### Crystals of three elements: elastic constant C12, elastic constant C11 and formation energy

Values of elastic constant C12, elastic constant C11 and formation energy for 18 crystals of three elements are given below. They were calculated with SevenNet at the SevenNet-0+D3(BJ) level.

\begin{tabular}{lrrrr}
\hline
crystal & structure & C12 (GPa) & C11 (GPa) & formation energy (eV/atom) \\
\hline
In6BSb7 & R3 & 35 & 55 & 0.085 \\
SiPbAs2 & R3m & 19 & 35 & 0.070 \\
In2BiSb & P-4m2 & 28 & 53 & 0.037 \\
In4BiSb3 & P-4m2 & 30 & 56 & 0.001 \\
Al4BiSb3 & P-4m2 & 37 & 76 & -0.025 \\
Sb2TeSe & P3m1 & 35 & 70 & -0.190 \\
HfSi6C7 & R3m & 157 & 373 & -0.269 \\
Ga3InSe4 & P3m1 & 29 & 74 & -0.544 \\
In2SeS & P-3m1 & 35 & 74 & -0.546 \\
Ga8Se5S3 & P3m1 & 29 & 73 & -0.625 \\
BaInAs & P3m1 & 29 & 45 & -0.735 \\
AlGa4N5 & R3m & 132 & 346 & -0.798 \\
CrMoS4 & P-6m2 & 106 & 171 & -0.879 \\
CdH2O2 & P-3m1 & 53 & 98 & -1.113 \\
BSbO4 & I-4 & 0 & 66 & -1.678 \\
Ga2CdO4 & spinel & 154 & 200 & -1.733 \\
AlInO3 & R3c & 149 & 343 & -2.348 \\
LuScO3 & R-3c & 203 & 259 & -3.498 \\
\hline
\end{tabular}

Of all crystals listed, HfSi6C7 has the highest elastic constant C11 (373 GPa) and SiPbAs2 the lowest (35 GPa). Where the elastic constant C11 is higher, the elastic constant C12 is mostly higher too. An exception: Ga3InSe4 has a higher elastic constant C11 than In6BSb7 (74 GPa against 55 GPa), yet its elastic constant C12 of 29 GPa is lower than the 35 GPa of In6BSb7. Averaged over the 3 crystals that contain aluminium, the elastic constant C11 is 255 GPa. Over the remaining crystals it is 113 GPa.